The basal-plane lattice thermal conductivity at 300 K and density of crystals of space group R-3m that contain sulfur

My calculations with PET-OMAD-S in UPET gave the basal-plane lattice thermal conductivity at 300 K and density of the 9 crystals of space group R-3m that contain sulfur shown in the table.

\begin{tabular}{lrr}
\hline
crystal & basal-plane lattice thermal conductivity at 300 K (W/(m K)) & density (g/cm³) \\
\hline
InTlS2 & 1.42 & 6.795 \\
KLaS2 & 1.96 & 3.556 \\
RbBiS2 & 2.08 & 5.319 \\
RbLaS2 & 2.16 & 4.028 \\
KBiS2 & 2.40 & 4.877 \\
Mg3ZnS4 & 2.40 & 3.261 \\
RbYS2 & 4.67 & 3.752 \\
RbScS2 & 4.73 & 3.438 \\
KYS2 & 5.57 & 3.191 \\
\hline
\end{tabular}

At the top of the range for density is InTlS2 with 6.795 g/cm³, and at the bottom is KYS2 with 3.191 g/cm³. There is a rough trend in the table. The crystals with a higher basal-plane lattice thermal conductivity at 300 K usually have a lower density. For KBiS2 and KLaS2, the relation is reversed. The basal-plane lattice thermal conductivity at 300 K of KBiS2 is higher (2.40 W/(m K) against 1.96 W/(m K)), but its density is higher (4.877 g/cm³ against 3.556 g/cm³).